Below are 12 point defects in crystals that contain silicon. The change in volume per atom and maximum gap near the Fermi level in the table come from r2SCAN calculations run in the unnamed plane-wave code.

| crystal | crystal structure | defect | change in volume (%) | max. gap near the Fermi level (eV) |
|---|---|---|---|---|
| SiGe3 | P-4m2 | Ga-doped, cell of 64 atoms | 0.2 | 0.5 |
| Si3N4 | Fd-3m | 3.12% C | 0.6 | 3.0 |
| Si | diamond | 6.25% P | -1.4 | 0.3 |
| SrSiO3 | cubic perovskite | Na-doped, cell of 40 atoms | -1.1 | 3.9 |
| Si5Ge3 | R3m | Al-doped, cell of 32 atoms | 0.5 | 0.5 |
| CdSiP2 | I-42d | 10% Zn | -1.1 | 1.6 |
| SiC | P6_3mc | 6.25% N | -0.5 | 1.8 |
| Si7C | Pmm2 | Al-doped, cell of 32 atoms | 4.3 | 0.2 |
| SiN2 | Pa-3 | Tl-doped, cell of 48 atoms | 4.0 | 4.5 |
| SiO2 | I-42d | Te-doped, cell of 24 atoms | 2.0 | 4.5 |
| SiGe3O8 | C2 | 16.7% Bi | 8.7 | 3.0 |
| Si3Sn | P-4m2 | Ga-doped, +1.6% biaxial strain in the (001) plane, cell of 32 atoms | 0.2 | 0.6 |

Sorting by change in volume per atom does not put the maximum gap near the Fermi level in any recognizable order. Si with 6.25% P sits at the low end with a change in volume per atom of -1.4 %, and SiGe3O8 with 16.7% Bi at the high end with 8.7 %.